Results for crystals that contain germanium: volume per atom and formation energy

The table below lists the volume per atom and formation energy of 11 crystals that contain germanium, calculated with r2SCAN in VASP 6.6.1. The mean atomic mass is not a result of the calculations. It follows directly from the chemical formula.

```
crystal	volume per atom (Å³)	mean atomic mass (u)	formation energy (eV/atom)
GeBi2Te3Se (Imm2)	33.435	136	-0.10
InGeSnSb3Te8 (Pm)	31.803	121	-0.06
GePb3C2 (P6_3mc)	22.822	120	1.13
W2GeC (R-3m)	13.500	113	0.23
GeTe (rock salt)	26.620	100	0.00
Si4Ge4Sn3Pb (Cm)	25.878	81	0.13
VMoGe4 (Cmme)	14.773	73	-0.10
ZrTi3Ge2 (I4mm)	17.224	63	-0.70
Ti2TaVSi4Ge4 (C222)	14.615	61	-0.35
NbGeC2 (P3m1)	13.152	47	0.20
MgGeN2 (P3m1)	11.938	31	-0.55
```

The volume per atom ranges from 11.938 Å³ for MgGeN2 to 33.435 Å³ for GeBi2Te3Se. On the whole, the volume per atom is larger where the mean atomic mass is higher. W2GeC and ZrTi3Ge2 go against this tendency. The mean atomic mass is higher for W2GeC (113 u) than for ZrTi3Ge2 (63 u), whereas the volume per atom of W2GeC, 13.500 Å³, is smaller than that of ZrTi3Ge2, 17.224 Å³. The mean atomic mass hardly distinguishes InGeSnSb3Te8 from GePb3C2, with 121 u against 120 u. The volume per atom, by contrast, is 31.803 Å³ for InGeSnSb3Te8 and 22.822 Å³ for GePb3C2.